### Comparing point defects in crystals that contain titanium by distance to the site's neighbours, change in volume per atom and maximum gap near the Fermi level

The table below lists the distance to the site's neighbours, change in volume per atom and maximum gap near the Fermi level of 12 point defects in crystals that contain titanium, all calculated with PBEsol in GPAW.

| crystal | crystal structure | defect | mean distance to neighbours (Å) | change in volume (%) | max. gap near the Fermi level (eV) |
|---|---|---|---|---|---|
| SrTiO3 | cubic perovskite | Ni-doped, cell of 40 atoms | 1.8958 | -1.6 | 0.5 |
| TiGe3O8 | C2/m | 12.5% N | 1.9439 | 1.6 | 0.5 |
| TiSiC2 | P3m1 | 12.5% V, +2% biaxial strain in the (0001) plane | 1.9647 | -0.6 | 1.2 |
| HfTiO4 | Pmma | 12.5% Pd | 2.0069 | 0.3 | 1.4 |
| ZrHfTiGeO8 | Pm | 6.25% N | 2.0534 | 0.7 | 1.0 |
| Sc2Ti2O7 | C2/m | 25% Mg | 2.1388 | -0.3 | 3.6 |
| TiSi3C4 | P-4m2 | Sc-doped, cell of 32 atoms | 2.1481 | 1.2 | 0.8 |
| Mg2TiSiO6 | R3 | Bi-doped, cell of 40 atoms | 2.1802 | 5.4 | 1.6 |
| SrTi2PbO6 | P4mm | 16.7% Cl | 2.3755 | 26.9 | 1.6 |
| TiSn3Se2S6 | Cm | P-doped, cell of 24 atoms | 2.5218 | 2.2 | 0.3 |
| TiPtGe | half-Heusler | La-doped, cell of 24 atoms | 2.7546 | 4.6 | 0.7 |
| TiSn3S8 | R-3m | 6.25% I | 2.9786 | 3.5 | 0.3 |

Crystals that contain oxygen (7 of them) have a mean maximum gap near the Fermi level of 1.5 eV, compared with 0.7 eV for the others. The maximum gap near the Fermi level and the distance to the site's neighbours show no obvious trend against each other in this set.